The following table summarizes the band gaps of 9 crystals that contain fluorine, as calculated with VASP at the PBE level. The mean atomic mass was obtained from the formula and not from the calculations.

| crystal | structure | mean atomic mass (u) | band gap (eV) |
|---|---|---|---|
| ZrTlF3 | cubic perovskite | 70.5 | 0.0 |
| TaAl2F | R-3m | 63.5 | 0.0 |
| ZnBrF | P4/nmm | 54.8 | 0.0 |
| ScF | zinc blende | 32.0 | 0.3 |
| KF | CsCl type | 29.0 | 6.3 |
| InH2F3 | P6/mmm | 29.0 | 3.3 |
| NaF | P3_212 | 21.0 | 4.8 |
| NaHF2 | R-3m | 15.5 | 6.8 |
| H9O4F | P1 | 6.6 | 5.2 |

- Crystals with a larger band gap tend to have a lower mean atomic mass.
- A deviation is observed for KF compared with NaF. Its band gap is larger (6.3 eV against 4.8 eV), but its mean atomic mass (29.0 u) is higher than that of NaF (21.0 u).
- The mean band gap amounts to 5.1 eV for the 3 crystals that contain hydrogen and to 1.9 eV for the others.

Measured band gaps are, as a rule, larger than those calculated with PBE.